In this example we consider 14 crystals of space group R-3m. For each of them the mean nearest-neighbour distance, c-axis Drude plasma energy and product of resistivity and mean free path were calculated at the r2SCAN level using the unnamed code, and the results are collected in the following table.

```
crystal,mean nearest-neighbour distance (Å),c-axis Drude plasma energy (eV),resistivity × mean free path (×10⁻¹⁶ Ω m²)
La2C,2.60,2.5,19.511
Ti2C,2.11,3.0,12.060
Zr2C,2.30,3.0,14.949
Ti2CO,2.12,3.3,8.867
Hf2C,2.27,3.6,12.229
Hf2Al3Ir,2.73,4.4,14.553
Ta3Mo2,2.75,5.6,9.378
TiNbC2,2.20,6.0,9.781
CuAuSn,2.60,6.3,10.298
ScZrN2,2.27,6.3,10.429
VMoC2,2.11,6.7,6.117
TaNbC2,2.23,6.7,8.135
Li,3.08,6.8,9.812
NiRu,2.57,6.9,4.707
```

The c-axis Drude plasma energy ranges from 2.5 eV for La2C to 6.9 eV for NiRu. Broadly speaking, the c-axis Drude plasma energy decreases as the product of resistivity and mean free path increases in this set, so that a larger product of resistivity and mean free path generally means a lower c-axis Drude plasma energy. The tendency does not hold for every pair. Compare ScZrN2 and Ti2CO: ScZrN2 has the larger product of resistivity and mean free path (10.429 ×10⁻¹⁶ Ω m² against 8.867 ×10⁻¹⁶ Ω m²), while its c-axis Drude plasma energy is higher (6.3 eV against 3.3 eV). CuAuSn and Ta3Mo2 likewise do not follow the pattern. Of the two, CuAuSn has the larger product of resistivity and mean free path (10.298 ×10⁻¹⁶ Ω m², compared with 9.378 ×10⁻¹⁶ Ω m² for Ta3Mo2). Its c-axis Drude plasma energy, however, is higher, with 6.3 eV for CuAuSn and 5.6 eV for Ta3Mo2.